The following table gives the density of states near the Fermi level and work function for 8 sheets that contain molybdenum. These values come from r2SCAN+rVV10 calculations carried out in VASP. The geometries entering these calculations had been relaxed with r2SCAN+D3(BJ).

\begin{tabular}{lrrr}
\hline
crystal & form & DOS within 0.2 eV of the Fermi level (states/eV per atom) & work function (eV) \\
\hline
NbMoS4 & 2 layers & 0.5 & 6.23 \\
TaWMo2S8 & 2 layers & 0.3 & 5.94 \\
VWMoS6 & single layer & 0.4 & 5.93 \\
NbMoSe4 & 2 layers & 0.6 & 5.73 \\
TaMoSe4 & single layer & 0.5 & 5.62 \\
MoTe2 & single layer & 0.2 & 4.70 \\
WMoTe4 & single layer & 0.1 & 4.66 \\
ReMoS4 & single layer & 0.5 & 4.59 \\
\hline
\end{tabular}

Across these crystals, the work function does not follow the density of states near the Fermi level in any clear way.